**Mean nearest-neighbour distance, density and elastic constant C11 for crystals with the zinc-blende structure**

Calculated values of mean nearest-neighbour distance, density and elastic constant C11 for 19 crystals with the zinc-blende structure follow. Method: PET-OMAD-S. Program: UPET 0.3.1. The mean atomic mass is not a calculated result. It follows from the formula.

| crystal | mean nearest-neighbour distance (Å) | density (g/cm³) | mean atomic mass (u) | C11 (GPa) |
|---|---|---|---|---|
| SiC | 1.8870 | 3.218 | 20.05 | 368.18 |
| AlN | 1.8962 | 3.242 | 20.49 | 282.19 |
| MgO | 1.9832 | 2.786 | 20.15 | 151.84 |
| WC | 2.0198 | 12.818 | 97.93 | 314.97 |
| NbC | 2.0796 | 6.291 | 52.46 | 258.38 |
| InN | 2.1610 | 6.884 | 64.41 | 169.74 |
| HfC | 2.1651 | 10.122 | 95.25 | 196.13 |
| SnC | 2.1795 | 6.809 | 65.36 | 198.84 |
| CuS | 2.2198 | 4.714 | 47.80 | 101.74 |
| BeSe | 2.2219 | 4.325 | 43.99 | 124.12 |
| BSb | 2.2617 | 6.179 | 66.28 | 168.05 |
| PdSi | 2.3308 | 5.728 | 67.25 | 109.22 |
| GaSi | 2.4145 | 3.747 | 48.90 | 59.91 |
| CuBr | 2.4193 | 5.463 | 71.72 | 61.11 |
| MgS | 2.4465 | 2.076 | 28.18 | 69.23 |
| MgSe | 2.5706 | 3.279 | 51.64 | 52.20 |
| ZnTe | 2.6301 | 5.720 | 96.49 | 68.95 |
| MgTe | 2.7874 | 3.783 | 75.95 | 46.53 |
| InSb | 2.8219 | 5.677 | 118.29 | 69.50 |

The highest elastic constant C11 belongs to SiC, at 368.18 GPa. The lowest elastic constant C11 belongs to MgTe, at 46.53 GPa. A higher elastic constant C11 mostly goes with a smaller mean nearest-neighbour distance in this table. SnC has a higher elastic constant C11 than MgO (198.84 GPa against 151.84 GPa). Its mean nearest-neighbour distance is nevertheless larger: 2.1795 Å against 1.9832 Å.